**Calculated effective electron mass, longitudinal speed of sound, Poisson's ratio and Debye temperature for crystals that contain scandium**

I calculated the effective electron mass, longitudinal speed of sound, Poisson's ratio and Debye temperature of 10 crystals that contain scandium with PBEsol, using VASP, and collected the results in the following table.

| crystal | electron mass (mₑ) | longitudinal speed of sound (km/s) | Poisson's ratio | elastic Debye temperature (K) |
|---|---|---|---|---|
| LuY2ScO6 (P-6m2) | 0.93 | 6.47 | 0.31 | 470.5 |
| Sc2C3N6 (C2/m) | 0.81 | 8.27 | 0.30 | 664.5 |
| LaScAl2O6 (Fm-3m) | 0.70 | 8.54 | 0.23 | 772.4 |
| ScCuS2 (P3m1) | 0.67 | 6.08 | 0.32 | 404.4 |
| KScTe2 (R-3m) | 0.59 | 3.64 | 0.25 | 220.6 |
| YSc2Al3N6 (C2/m) | 0.35 | 9.37 | 0.22 | 843.9 |
| Sc3In2N5 (Immm) | 0.29 | 7.68 | 0.25 | 647.6 |
| ScIn3O6 (R3) | 0.26 | 6.35 | 0.33 | 461.6 |
| YScIn2N4 (Pmm2) | 0.22 | 6.76 | 0.27 | 541.6 |
| ScIn2N3 (P-3m1) | 0.16 | 6.82 | 0.26 | 561.4 |

I looked for a link between effective electron mass and Poisson's ratio but found none that was clear in these data. The effective electron mass ranged from 0.16 mₑ for ScIn2N3 to 0.93 mₑ for LuY2ScO6.